For 7 crystals that contain tin, the table gives the c-axis phonon-limited electron mobility at 300 K and effective hole mass as calculated with r2SCAN in VASP. For the mobility, the bands were fitted to HSE06 in VASP, and the electron–phonon couplings come from a GGA in Quantum ESPRESSO.

| crystal | structure | c-axis phonon-limited electron mobility at 300 K (cm²/(V s)) | hole mass (mₑ) |
|---|---|---|---|
| TiSnS4 | I-4 | 49.4 | 0.9 |
| HfSnS4 | I-4 | 51.8 | 1.2 |
| SnS2 | I-42d | 80.8 | 0.7 |
| HfSnO3 | R3m | 101.0 | 0.9 |
| MgSnPbS3 | P3m1 | 114.6 | 0.2 |
| MgCdSnS3 | P3m1 | 162.3 | 0.6 |
| SnO2 | rutile | 479.2 | 1.4 |

Across the table, the c-axis phonon-limited electron mobility at 300 K gives no clear indication of the effective hole mass. Among these crystals, SnO2 has the highest c-axis phonon-limited electron mobility at 300 K, at 479.2 cm²/(V s), and TiSnS4 the lowest c-axis phonon-limited electron mobility at 300 K, at 49.4 cm²/(V s).